Calculations with SevenNet-l3i5 in SevenNet 0.13.0 supplied the volume per atom, elastic constant C12, transverse speed of sound and longitudinal speed of sound shown for the 12 crystals that contain arsenic in this table.

| crystal | structure | volume per atom (Å³) | C12 (GPa) | transverse speed of sound (km/s) | longitudinal speed of sound (km/s) |
|---|---|---|---|---|---|
| GdAs | rock salt | 25.57 | 28 | 2.193 | 3.964 |
| AlB2As3 | P3m1 | 16.40 | 24 | 2.923 | 5.154 |
| Ga2InAs3 | P6_3mc | 25.81 | 34 | 2.259 | 4.111 |
| In3SbAs2 | P3m1 | 31.96 | 32 | 1.799 | 3.523 |
| AlGa3In2As6 | P3m1 | 25.73 | 36 | 2.352 | 4.316 |
| La2AsO2 | I4/mmm | 21.07 | 59 | 2.135 | 3.871 |
| SrCa2As2 | P-3m1 | 31.17 | 33 | 2.300 | 4.237 |
| Al3As2P | I-4m2 | 22.47 | 35 | 3.273 | 6.122 |
| GaInBiAs | P3m1 | 31.96 | 28 | 1.402 | 2.960 |
| BaTaAsO2 | P4/mmm | 17.94 | 143 | 2.897 | 5.295 |
| MgBeSi2As4 | I-4 | 21.64 | 53 | 2.571 | 5.110 |
| Ga5InAs6 | P31m | 24.74 | 37 | 2.330 | 4.223 |

The longitudinal speed of sound and the transverse speed of sound move largely in step, and a higher transverse speed of sound is found mostly among the crystals whose longitudinal speed of sound is higher. Not every pair follows it, however. For SrCa2As2 the longitudinal speed of sound is 4.237 km/s and for Ga5InAs6 it is 4.223 km/s, so SrCa2As2 has the higher longitudinal speed of sound, but its transverse speed of sound of 2.300 km/s is lower than the 2.330 km/s found for Ga5InAs6. No crystal here exceeds Al3As2P in transverse speed of sound, and none falls below GaInBiAs, whose value of 1.402 km/s compares with 3.273 km/s for Al3As2P.